# Results for crystals of space group P-3m1: Fermi velocity and density of states near the Fermi level

For 11 crystals of space group P-3m1, the Fermi velocity and density of states near the Fermi level were calculated with PBE in FLEUR MaX-R8.1. The values are collected in the following table. Structural relaxation preceded these calculations and was performed with PBEsol. The column with the mean atomic mass is derived from the formula and not from any calculation.

```
crystal  mean atomic mass (u)  mean Fermi velocity (×10⁵ m/s)  DOS within 0.2 eV of the Fermi level (states/eV per atom)
KErH2                    52.1                           0.518                                                        3.3
VCrAs2                   63.2                           2.573                                                        0.7
CrFeSe2                  66.4                           2.011                                                        0.6
TaMo2                   124.3                           7.329                                                        0.5
AuSn2Bi                 160.8                           9.446                                                        0.5
NbMoN2                   54.2                           6.147                                                        0.4
BaSi2                    64.5                           5.689                                                        0.4
HfNbC2                   73.9                           5.324                                                        0.3
CuAuSn2                 124.5                          11.342                                                        0.3
InAg2Au                 131.9                          10.453                                                        0.3
LiAl2Cu                  31.1                           9.261                                                        0.3
```

The highest Fermi velocity in the table belongs to CuAuSn2 (11.342 ×10⁵ m/s), the lowest to KErH2 (0.518 ×10⁵ m/s). Crystals with a higher density of states near the Fermi level tend to have a lower Fermi velocity. The comparison of AuSn2Bi with HfNbC2 departs from the trend: the density of states near the Fermi level is 0.5 states/eV per atom for AuSn2Bi and 0.3 states/eV per atom for HfNbC2, but the Fermi velocity is 9.446 ×10⁵ m/s and 5.324 ×10⁵ m/s, so AuSn2Bi has the higher value.